### Exercise: effective hole mass, electron affinity and effective electron mass for sheets that contain antimony

Below are 9 sheets that contain antimony. For each one the effective hole mass, electron affinity and effective electron mass were calculated with r2SCAN, using VASP 6.6.1.

| crystal | hole mass (mₑ) | electron affinity (eV) | electron mass (mₑ) |
|---|---|---|---|
| Sb2AsPS8 | 0.3 | 4.61 | 0.565 |
| Sb2AsPSe8 | 0.2 | 4.73 | 0.216 |
| GeBiSbS4 | 1.0 | 4.96 | 0.170 |
| BiSb3Te3Se3 | 0.5 | 4.60 | 0.126 |
| Bi2Sb2Te4SeS | 0.5 | 4.40 | 0.118 |
| Pb3BiSb5Te12 | 0.3 | 4.28 | 0.113 |
| BiSbTe3 | 0.4 | 4.33 | 0.112 |
| GeBiSbTe4 | 0.5 | 4.19 | 0.111 |
| PbSb2Te4 | 0.3 | 4.28 | 0.110 |

GeBiSbS4 has the largest electron affinity in the table, 4.96 eV. The smallest electron affinity belongs to GeBiSbTe4, with 4.19 eV. Crystals with a larger electron affinity mostly have a larger effective electron mass as well. Compare GeBiSbS4 and Sb2AsPS8. The electron affinity is larger for GeBiSbS4, 4.96 eV against 4.61 eV. Still, the effective electron mass of GeBiSbS4 is smaller, 0.170 mₑ against 0.565 mₑ.